Distance to the site's neighbours and change in volume per atom across caesium-doped crystals

This entry collects the distance to the site's neighbours and change in volume per atom of 19 caesium-doped crystals. All values come from PBEsol calculations run in VASP.

```
crystal,crystal structure,defect,mean distance to neighbours (Å),change in volume (%)
BaSrTiSnO6,F-43m,"Cs-doped, cell of 40 atoms",2.98,1.24
BaMg2Zn2Si3,P-4m2,"Cs-doped, cell of 32 atoms",3.43,0.98
Ba2SrTi3O9,Amm2,"Cs-doped, cell of 30 atoms",2.92,3.08
K2SnCl6,P2_1/c,"Cs-doped, cell of 36 atoms",3.49,1.17
KCl,rock salt,"Cs-doped, cell of 32 atoms",3.29,2.44
RbMo3Te3,P6_3/m,"Cs-doped, cell of 28 atoms",3.76,1.50
KB3H3,Fm-3m,"Cs-doped, cell of 56 atoms",3.28,3.91
BaScGeH,P-6m2,"Cs-doped, cell of 32 atoms",2.86,0.47
AgCl,rock salt,"Cs-doped, cell of 32 atoms",3.38,9.57
K3SbO4,P2/c,"Cs-doped, cell of 32 atoms",2.85,3.91
Ba3Si4,P4_2/mnm,"Cs-doped, cell of 28 atoms",3.50,1.24
Rb3CuO2,P2_1/c,"Cs-doped, cell of 24 atoms",3.00,1.00
KNiPS4,P4_2/mnm,"Cs-doped, cell of 28 atoms",3.55,4.00
K2NaCl3,P-3m1,"Cs-doped, cell of 24 atoms",3.26,3.20
CaClF,P4/nmm,"Cs-doped, cell of 24 atoms",2.81,8.30
K2PtCl6,Fm-3m,"Cs-doped, cell of 36 atoms",3.53,1.90
Rb2Pt3S4,Fmmm,"Cs-doped, cell of 36 atoms",3.80,1.00
BaSrNiWO6,F-43m,"Cs-doped, cell of 40 atoms",2.87,0.16
BaSrI2F2,R-3m,"Cs-doped, cell of 24 atoms",3.51,-0.37
```

Within this table there is no discernible connection between the distance to the site's neighbours and the change in volume per atom. Separating out the 5 crystals that contain oxygen gives a mean distance to the site's neighbours of 2.92 Å for that group and 3.39 Å for the remainder. The largest distance to the site's neighbours in the set belongs to Cs-doped Rb2Pt3S4 (3.80 Å), and the smallest belongs to Cs-doped CaClF (2.81 Å).